# Table of densities of states near the Fermi level, crystals of space group P4/nmm

The table holds calculated densities of states near the Fermi level of 9 crystals of space group P4/nmm. Method: TM. Program: VASP. These calculations start from structures relaxed with another method, r2SCAN. The mean atomic mass comes from the formula, not from the calculations.

```
crystal	mean atomic mass (u)	DOS within 0.2 eV of the Fermi level (states/eV per atom)
Cd2TeSe	107.8	0.25
WMo	139.9	0.52
Cu2Ge	66.6	0.35
Ta2Ni3	107.6	0.48
CaFeAsF	47.5	0.50
InMo	105.4	0.49
FeMo	75.9	0.85
CaFePF	36.5	0.46
TiMo	71.9	1.40
```

In this table, the mean atomic mass does not follow the density of states near the Fermi level in any clear way. 4 crystals contain molybdenum. Their mean density of states near the Fermi level is 0.81 states/eV per atom. For the others it is 0.41 states/eV per atom.